**Calculated values: minimum optical phonon frequency and maximum zone-centre phonon frequency without LO shift of crystals of space group I-4m2**

Below are 14 crystals of space group I-4m2 with their minimum optical phonon frequency and maximum zone-centre phonon frequency without LO shift. The values come from calculations with LDA, run in SIESTA.

\begin{tabular}{lrr}
\hline
crystal & min. optical phonon at Γ (cm⁻¹) & max. phonon at Γ, no LO shift (cm⁻¹) \\
\hline
Hf2SiGeO8 & 95.0 & 996.80 \\
AlGa2As2N & 72.0 & 470.01 \\
Al2CuAsS2 & 74.5 & 458.29 \\
Ge2Sn3C & 46.6 & 452.01 \\
Al2CuAsSe2 & 61.5 & 406.95 \\
MgScS2I & 33.4 & 397.66 \\
Al2CuAsTe2 & 54.8 & 373.05 \\
AlIn2Sb2N & 33.7 & 365.05 \\
BaNiAgP2 & 73.8 & 344.56 \\
AlIn2SbAs2 & 40.1 & 332.80 \\
ZnCd2SeS2 & 38.7 & 310.20 \\
GeSb2S4 & -127.2 & 230.54 \\
In3SbAs2 & 41.6 & 212.33 \\
GeSb2Se4 & -97.9 & 145.04 \\
\hline
\end{tabular}

At 95.0 cm⁻¹, the minimum optical phonon frequency of Hf2SiGeO8 is the highest here. The minimum optical phonon frequency of GeSb2S4, −127.2 cm⁻¹, is the lowest. Crystals with a higher minimum optical phonon frequency mostly have a higher maximum zone-centre phonon frequency without LO shift too.

One exception is BaNiAgP2 against Ge2Sn3C. BaNiAgP2 has the higher minimum optical phonon frequency (73.8 cm⁻¹ against 46.6 cm⁻¹), but its maximum zone-centre phonon frequency without LO shift is lower: 344.56 cm⁻¹ against 452.01 cm⁻¹. Along Al2CuAsS2 74.5 cm⁻¹, Al2CuAsSe2 61.5 cm⁻¹, Al2CuAsTe2 54.8 cm⁻¹, one element is replaced by the next one down its group. The minimum optical phonon frequency goes down each time.

Read negative values in the phonon table as imaginary frequencies. Any imaginary frequency marks the structure as unstable in this form. Some of these crystals exist only on paper. Calculations of this kind do not show which ones can be made.